Densities of states near the Fermi level for crystals that contain selenium, as calculated

For 8 crystals that contain selenium, the table gives the densities of states near the Fermi level. These are calculated values, obtained with optB88-vdW in CP2K. We did not relax the structures with the same method: that step had already been done with r2SCAN+D3(BJ). The mean atomic mass column is read off the formula of each crystal and was not calculated.

```
crystal    structure  mean atomic mass (u)  DOS within 0.2 eV of the Fermi level (states/eV per atom)
ReSeS          P-6m2                  99.1                                                       1.01
NbSe2       P6_3/mmc                  83.6                                                       0.92
TaSe2       P6_3/mmc                 113.0                                                       0.83
In2Se3           R3m                  93.3                                                       0.61
Sn2TeSe3        P3m1                 100.3                                                       0.51
NbSn2SeS5       P3m1                  63.3                                                       0.29
TaSn2SeS5       P3m1                  73.1                                                       0.26
Pt2Se3S           Pm                 109.9                                                       0.11
```

The density of states near the Fermi level is highest for ReSeS, at 1.01 states/eV per atom, and lowest for Pt2Se3S, at 0.11 states/eV per atom. For these crystals, the density of states near the Fermi level does not rise or fall in any regular way with the mean atomic mass. The mean density of states near the Fermi level is 0.35 states/eV per atom for the 3 crystals that contain tin and 0.70 states/eV per atom for all the others.